**Computed density, formation energy and volume per atom of crystals that contain rubidium**

For 12 crystals that contain rubidium, density, formation energy and volume per atom were calculated with PET-MAD-S 1.6 in UPET. The table sums up what came out. The average atomic mass needs no calculation of this kind, since the formula fixes it.

\begin{tabular}{lrrrr}
\hline
crystal & density (g/cm³) & mean atomic mass (u) & formation energy (eV/atom) & volume per atom (Å³) \\
\hline
Rb2CaH4 (I4/mmm) & 2.408 & 30.72 & -0.41 & 21.2 \\
RbAsF6 (R-3) & 3.793 & 34.30 & -2.67 & 15.0 \\
Rb2Ge2H5Br (P4/mmm) & 3.621 & 40.11 & -0.04 & 18.4 \\
RbGeCl3 (P2\_1/m) & 2.802 & 52.89 & -1.52 & 31.3 \\
CsRbGe2Cl6 (Pm) & 2.900 & 57.63 & -1.53 & 33.0 \\
RbHgH3 (cubic perovskite) & 6.796 & 57.82 & 0.04 & 14.1 \\
Rb2WCl6 (Fm-3m) & 3.874 & 63.05 & -1.60 & 27.0 \\
Rb4Cd2CS2 (P4/mmm) & 3.945 & 71.42 & -0.03 & 30.1 \\
Rb2BrCl (P4/mmm) & 3.603 & 71.57 & -2.14 & 33.0 \\
CsRbCl2 (P4/mmm) & 3.643 & 72.32 & -2.24 & 33.0 \\
CsRbSI3Br3 (R3m) & 4.288 & 96.76 & -0.96 & 37.5 \\
RbSrBi (Imm2) & 4.886 & 127.36 & -0.63 & 43.3 \\
\hline
\end{tabular}

The largest volume per atom in the table belongs to RbSrBi, at 43.3 Å³, and the smallest to RbHgH3, at 14.1 Å³. Sorting by mean atomic mass mostly sorts by volume per atom as well: crystals with a higher mean atomic mass generally show a larger volume per atom.

RbHgH3 and Rb2CaH4 are a case where it does not hold. RbHgH3 has 57.82 u for mean atomic mass and Rb2CaH4 has 30.72 u, yet the volume per atom of RbHgH3 is smaller, at 14.1 Å³ against 21.2 Å³. If we split the table, the 3 crystals that contain hydrogen come to 17.9 Å³ on average for volume per atom, and the remaining ones to 31.5 Å³. Look at CsRbGe2Cl6 and RbHgH3: with mean atomic mass at 57.63 u and 57.82 u they are close, yet the volume per atom is 33.0 Å³ for one and 14.1 Å³ for the other.